## Minimum direct gaps of crystals of four elements: calculated values

Using VASP with DSH, I calculated the minimum direct gaps of 12 crystals of four elements, and these are the values. The geometries used here had been relaxed with HSE06 in advance. The mean atomic mass requires no calculation beyond the formula itself.

| crystal | structure | minimum direct gap (eV) | mean atomic mass (u) |
|---|---|---|---|
| Li6PClO5 | F-43m | 9.4 | 14.5 |
| Li6PBrO5 | F-43m | 9.0 | 17.9 |
| Li6PIO5 | F-43m | 8.6 | 21.5 |
| SiGe2SnO8 | Immm | 5.6 | 35.0 |
| Hf2SiSnO8 | Immm | 5.0 | 52.6 |
| Cs2AgBiCl6 | Fm-3m | 5.0 | 79.5 |
| LaAlCu2O4 | C2/m | 3.4 | 44.6 |
| LaInAu2O4 | C2/m | 3.0 | 89.0 |
| LaAlAu2O4 | C2/m | 2.9 | 78.0 |
| Al4GaAs3P2 | I-4m2 | 2.5 | 46.4 |
| SiSnPb2O8 | Immm | 2.5 | 57.4 |
| Al4GaSb2As3 | I-4m2 | 1.5 | 64.6 |

Crystals with a larger minimum direct gap mostly have a lower mean atomic mass. This does not hold for Cs2AgBiCl6 and Al4GaAs3P2. With 5.0 eV against 2.5 eV, Cs2AgBiCl6 has the larger minimum direct gap, yet its mean atomic mass is higher: 79.5 u against 46.4 u.

Replacing one element by the next in its group, as in Li6PClO5 9.4 eV, Li6PBrO5 9.0 eV, Li6PIO5 8.6 eV, lowers the minimum direct gap at each step. For the 3 crystals that contain lithium, the minimum direct gap averages 9.0 eV, while the others average 3.5 eV.